The table holds 13 crystals of space group P-4m2 that contain silver with their formation energy and lattice parameter a, all calculated with PBE using VASP.

| crystal | formation energy (eV/atom) | a (Å) |
|---|---|---|
| Al4Cu11Ag | −0.16 | 3.683 |
| LiNd2AgP4 | −0.88 | 3.830 |
| Mn2Ni3Ag3 | 0.14 | 3.845 |
| La2CuAgAs4 | −0.83 | 4.074 |
| La2CuAgGe4 | −0.38 | 4.202 |
| Ni3Ag3Sn2 | 0.01 | 4.316 |
| La2ZnAgSb4 | −0.73 | 4.464 |
| La2InAgSb4 | −0.66 | 4.470 |
| La2AgPbSb4 | −0.64 | 4.504 |
| CuAgH2O2 | −0.40 | 4.580 |
| LiAgSnSb2 | −0.15 | 4.741 |
| Na4Tl3Ag | −0.10 | 5.281 |
| Rb3K3Ag2O2 | −0.57 | 5.544 |

The lattice parameter a runs from 3.683 Å for Al4Cu11Ag up to 5.544 Å for Rb3K3Ag2O2. In these crystals the lattice parameter a and the formation energy look unrelated. For LiNd2AgP4 and Mn2Ni3Ag3 the lattice parameter a is almost the same (3.830 Å, 3.845 Å). The formation energy is not: −0.88 eV/atom for LiNd2AgP4, 0.14 eV/atom for Mn2Ni3Ag3.